Crystals of space group P-4m2: mean nearest-neighbour distance, minimum optical phonon frequency and basal-plane lattice thermal conductivity at 300 K

The table lists the mean nearest-neighbour distance, minimum optical phonon frequency and basal-plane lattice thermal conductivity at 300 K of 10 crystals of space group P-4m2, calculated with PET-MAD-S 1.6 in UPET.

```
crystal	mean nearest-neighbour distance (Å)	min. optical phonon at Γ (cm⁻¹)	basal-plane lattice thermal conductivity at 300 K (W/(m K))
InBN2	1.7783	244	32.0
MgZnO2	1.9701	188	45.6
Si3Ge	2.3702	139	90.6
GaAlP2	2.3654	125	53.6
ZnCdO2	2.0324	101	23.4
AlInAs2	2.5144	77	27.8
Cd2SeS	2.5799	48	9.3
MgCdTe2	2.8058	42	6.5
Al2GaInSb4	2.6932	42	17.5
CdHgS2	2.5528	28	1.2
```

As a rule, where the minimum optical phonon frequency is higher, the mean nearest-neighbour distance is smaller. One exception is Si3Ge. Its minimum optical phonon frequency is higher than that of ZnCdO2, 139 cm⁻¹ against 101 cm⁻¹, but its mean nearest-neighbour distance is larger, 2.3702 Å against 2.0324 Å. The minimum optical phonon frequency is highest for InBN2 and lowest for CdHgS2, at 244 cm⁻¹ and 28 cm⁻¹.